Calculations with PBE in VASP 6.6.1 yield the mean nearest-neighbour distance, density of states near the Fermi level and density of the 12 crystals of space group R3m in the table.

| crystal | mean nearest-neighbour distance (Å) | DOS within 0.2 eV of the Fermi level (states/eV per atom) | density (g/cm³) |
|---|---|---|---|
| Hf3TaNbMn | 2.5906 | 0.81 | 12.468 |
| ZrHf2Nb2N5 | 2.2361 | 0.37 | 10.263 |
| GaIn3Au3Sb | 2.8395 | 0.43 | 9.793 |
| Li2Cd4AuPt | 2.7853 | 0.29 | 9.660 |
| Ni3Ag3Sn2 | 2.6814 | 0.55 | 9.462 |
| RuPbO3 | 2.0895 | 0.54 | 9.227 |
| ZrNbPb2O6 | 2.1519 | 0.39 | 8.056 |
| HgSiSb2 | 2.6720 | 0.35 | 6.080 |
| TiMo2Si2C5 | 1.9463 | 0.43 | 4.959 |
| Li2MgGe2Pb | 2.7233 | 0.22 | 4.788 |
| Si3Ge3C2 | 2.1220 | 0.16 | 4.157 |
| NbSi4C5 | 1.9202 | 0.25 | 3.920 |

Where the density of states near the Fermi level is higher, the density is mostly higher too. An exception is TiMo2Si2C5: its density of states near the Fermi level is higher than that of Li2Cd4AuPt (0.43 states/eV per atom against 0.29 states/eV per atom), yet its density is lower (4.959 g/cm³ against 9.660 g/cm³). In the table, the highest density of states near the Fermi level belongs to Hf3TaNbMn (0.81 states/eV per atom) and the lowest density of states near the Fermi level to Si3Ge3C2 (0.16 states/eV per atom).